Crystals that contain carbon, minimum direct gap, mean nearest-neighbour distance and density

Here are minimum direct gap, mean nearest-neighbour distance and density for 12 crystals that contain carbon. All values come from BEEF-vdW calculations run in VASP 6.6.1.

```
crystal              minimum direct gap (eV)  mean nearest-neighbour distance (Å)  density (g/cm³)
Mg2C (antifluorite)                     1.33                                 2.37             2.47
Ga4CN2O (I-42m)                         1.51                                 1.98             5.65
MgSn3C4N8 (R-3m)                        2.13                                 1.54             3.64
MgZn3C4N8 (R-3m)                        2.54                                 1.48             3.53
Al4CN2O (I-42m)                         2.71                                 1.92             3.08
Mg2C3 (Pnnm)                            2.72                                 1.68             2.20
SiC (P3m1)                              3.06                                 1.89             3.19
CS2 (Pbcn)                              3.19                                 1.55             1.31
Mg2ZnC3N6 (C2/m)                        3.21                                 1.48             2.89
Na2CO3 (P6_3/mmc)                       3.35                                 1.70             2.30
CO2 (Pbcn)                              6.39                                 1.17             1.49
CO2 (Pnma)                              6.53                                 1.17             1.51
```

- Ga4CN2O comes out with the highest density, 5.65 g/cm³. The lowest density belongs to CS2, at 1.31 g/cm³.
- On the whole, crystals with a larger minimum direct gap have a lower density, though not every pair follows this.
- Not every pair follows it. For MgZn3C4N8 the minimum direct gap is 2.54 eV and for Mg2C it is 1.33 eV, but the density of MgZn3C4N8 (3.53 g/cm³) is higher than that of Mg2C (2.47 g/cm³).
- Among the crystals, 5 contain nitrogen. Their mean density is 3.76 g/cm³, against 2.07 g/cm³ for the remaining ones.